Results for films with (111) faces: mean nearest-neighbour distance and surface energy

This table gives calculated values, not measured ones: the mean nearest-neighbour distance and surface energy of 7 films with (111) faces, obtained with LDA in CP2K 2026.2.

| crystal | crystal structure | film | mean nearest-neighbour distance (Å) | surface energy (J/m²) |
|---|---|---|---|---|
| Ag2O(111) | Pn-3m | 8.1 Å | 2.032 | 0.727 |
| NiSi2(111) | fluorite | 6.3 Å | 2.285 | 1.366 |
| Mg2C(111) | antifluorite | 9.4 Å | 2.334 | 0.943 |
| Co(111) | fcc | 4.0 Å | 2.344 | 2.586 |
| Ni3Ge(111) | Cu3Au type | 8.1 Å | 2.432 | 2.157 |
| CaCl2(111) | fluorite | 7.6 Å | 2.832 | 0.315 |
| Te(111) | Pm-3m | 7.3 Å | 3.018 | 0.734 |

Across these crystals, knowing the mean nearest-neighbour distance tells little about the surface energy. The largest mean nearest-neighbour distance belongs to Te(111) (3.018 Å), the smallest to Ag2O(111) (2.032 Å). A close match in mean nearest-neighbour distance (2.334 Å for Mg2C(111), 2.344 Å for Co(111)) comes with a clear difference in surface energy (0.943 J/m² for Mg2C(111), 2.586 J/m² for Co(111)).